Crystals of three elements: calculated volume per atom and density

The volume per atom and density shown here for 16 crystals of three elements were obtained by calculation, with PBE as the method and the unnamed code as the program. The mean atomic mass comes straight from the formula and is not an outcome of the calculations.

```
crystal                    volume per atom (Å³)  density (g/cm³)  mean atomic mass (u)
NaPtI3 (P4/mbm)                            33.2             5.99                119.75
GeSn3Te4 (R3m)                             32.4             6.01                117.39
InBiO (I4/mmm)                             21.4             8.80                113.27
BiSb2O2 (P4/mmm)                           22.5             7.14                 96.90
SrCaTe2 (R-3m)                             35.2             4.51                 95.72
GeSn5Se6 (P4/mmm)                          27.0             5.84                 95.00
MgCd3Se4 (Pm-3m)                           23.1             6.10                 84.68
Hf2B2O (C2/m)                              12.6            10.41                 78.92
Nb3Si2O (P4/mbm)                           14.4             6.75                 58.48
Sr4AlO5 (P3m1)                             17.0             4.48                 45.75
SrAlO (P4/nmm)                             22.2             3.25                 43.53
RbVO2 (P4/mmm)                             13.3             5.24                 42.10
SrTiO3 (cubic perovskite)                  12.2             4.99                 36.70
Sc3BP2 (I4/mmm)                            17.6             3.27                 34.60
SiGeO4 (Cmmm)                               8.9             5.14                 27.45
NaAl5O2 (P-6m2)                            13.3             2.97                 23.74
```

If we compare the mean atomic mass with the volume per atom, we find that the two rise together for the most part. One exception is Hf2B2O compared with Sc3BP2. Although the mean atomic mass of Hf2B2O is higher, at 78.92 u against 34.60 u, its volume per atom of 12.6 Å³ is smaller than the 17.6 Å³ of Sc3BP2. With mean atomic masses of 96.90 u and 95.72 u, BiSb2O2 and SrCaTe2 are nearly level, whereas their volumes per atom of 22.5 Å³ and 35.2 Å³ are not. The largest volume per atom in the table belongs to SrCaTe2, at 35.2 Å³, and the smallest to SiGeO4, at 8.9 Å³. Among the crystals, 10 contain oxygen. Their mean volume per atom is 15.8 Å³, whereas that of the others is 28.1 Å³.